A table of density, effective hole mass and effective electron mass for crystals that contain vanadium

This table collects calculated density, effective hole mass and effective electron mass for 7 crystals that contain vanadium, obtained with PBE+U in SIESTA.

| crystal | density (g/cm³) | hole mass (mₑ) | electron mass (mₑ) |
|---|---|---|---|
| LuV2BiO8 (I-4) | 6.8 | 1.4 | 2.71 |
| VCdBiO6 (P-1) | 6.1 | 1.4 | 0.89 |
| NbVO5 (Cm) | 3.9 | 2.2 | 1.47 |
| TaNb2VO10 (Pm) | 5.0 | 2.2 | 1.80 |
| NbVO5 (Pmn2_1) | 3.9 | 2.3 | 1.52 |
| YV2InO8 (I-4) | 5.0 | 2.5 | 1.74 |
| VF2 (rutile) | 3.7 | 3.1 | 0.54 |

Crystals with a larger effective hole mass mostly have a lower density. Compared with NbVO5 (Cm), YV2InO8 has a larger effective hole mass (2.5 mₑ against 2.2 mₑ) but a higher density (5.0 g/cm³ against 3.9 g/cm³), which runs against the trend.

The 3 crystals that contain niobium have a mean density of 4.3 g/cm³, while the others have one of 5.4 g/cm³. The highest density belongs to LuV2BiO8, at 6.8 g/cm³, while VF2 has the lowest, at 3.7 g/cm³.